The following data cover 14 crystals with the Heusler structure. For each, the table gives the bulk modulus, lattice parameter a and density, calculated with PET-OMAD-S in UPET 0.3.1.

| crystal | bulk modulus (GPa) | a (Å) | density (g/cm³) |
|---|---|---|---|
| AlRu2W | 259.42 | 6.0672 | 12.3 |
| TaAlRu2 | 237.04 | 6.1198 | 11.9 |
| TiNbMo2 | 179.57 | 6.3233 | 8.7 |
| HfAlNi2 | 158.78 | 6.0247 | 9.8 |
| LiZn2Ru | 120.56 | 5.9250 | 7.6 |
| LiGa2Ru | 118.13 | 5.9817 | 7.7 |
| LiAl2Ru | 117.65 | 5.9715 | 5.1 |
| ZrZnAg2 | 115.81 | 6.5009 | 9.0 |
| MgInNi2 | 114.39 | 6.1008 | 7.5 |
| LiIn2Ru | 104.00 | 6.4285 | 8.4 |
| LiAlAg2 | 79.55 | 6.2374 | 6.8 |
| Y2AgAu | 79.54 | 7.1180 | 8.9 |
| Sc2ZnCd | 71.94 | 6.8020 | 5.7 |
| Li2InAg | 41.71 | 6.3948 | 6.0 |

Among these crystals the bulk modulus is highest for AlRu2W and lowest for Li2InAg, with values of 259.42 GPa and 41.71 GPa. The bulk modulus and the density tend to go together here. Where the bulk modulus is higher, the density is mostly higher as well. One exception is LiAl2Ru. Its bulk modulus is higher than that of Y2AgAu (117.65 GPa against 79.54 GPa), yet its density is lower (5.1 g/cm³ against 8.9 g/cm³). LiAl2Ru and ZrZnAg2 have nearly the same bulk modulus (117.65 GPa and 115.81 GPa), but clearly different densities: 5.1 g/cm³ and 9.0 g/cm³.